Crystals that contain selenium: calculated band gaps

The values in the table below are the band gaps of 11 crystals that contain selenium, calculated with LAK using VASP 6.6.1. The geometries come from an earlier relaxation with LDA, not from these calculations. The mean atomic mass is listed only for reference, since it follows from the formula rather than from the calculations.

| crystal | structure | band gap (eV) | mean atomic mass (u) |
|---|---|---|---|
| Pb4Te2SeS | C2/m | 0.96 | 149 |
| Pb2SeS | C2/m | 0.86 | 131 |
| Sn4Te3Se | R-3m | 0.00 | 117 |
| CsHgSbSe3 | Cmc2_1 | 1.21 | 115 |
| SrAu2Se4 | I4_1/a | 0.75 | 114 |
| In2Pd8Se | P4/mmm | 0.00 | 105 |
| Li2Bi2Se3S | Imm2 | 0.86 | 88 |
| Cs3RbWSeO6 | P3 | 2.80 | 70 |
| NiSe | NiAs type | 0.00 | 69 |
| Cs2Rb2WSeO6 | P3 | 2.77 | 66 |
| CrPdSeO | Cm | 0.00 | 63 |

For Cs3RbWSeO6 and NiSe the mean atomic mass is nearly the same, 70 u against 69 u, whereas the band gap differs markedly, 2.80 eV against 0.00 eV. As far as this table goes, the band gap shows no clear dependence on the mean atomic mass.